For 7 crystals of space group P6/mmm, the formation energy, density of states near the Fermi level and mean nearest-neighbour distance were calculated with revPBE, using GPAW, and the results are collected in the following table.

| crystal | formation energy (eV/atom) | DOS within 0.2 eV of the Fermi level (states/eV per atom) | mean nearest-neighbour distance (Å) |
|---|---|---|---|
| LaPt5 | -0.746 | 0.76 | 2.80 |
| CaPt5 | -0.521 | 0.63 | 2.78 |
| YPt5 | -0.673 | 0.76 | 2.77 |
| LiPt5 | -0.127 | 0.73 | 2.74 |
| ScP2 | -0.477 | 0.48 | 2.56 |
| ScB2 | -0.833 | 0.31 | 2.06 |
| ScC2 | 0.392 | 0.35 | 1.90 |

For the 4 crystals that contain platinum, the density of states near the Fermi level averages 0.72 states/eV per atom. The remaining crystals average 0.38 states/eV per atom. On the whole, a higher density of states near the Fermi level is accompanied by a larger mean nearest-neighbour distance, though some exceptions occur. If YPt5 is compared with CaPt5, the tendency is seen to be reversed. The density of states near the Fermi level of YPt5 (0.76 states/eV per atom) is higher than that of CaPt5 (0.63 states/eV per atom), whereas its mean nearest-neighbour distance (2.77 Å) is smaller than that of CaPt5 (2.78 Å).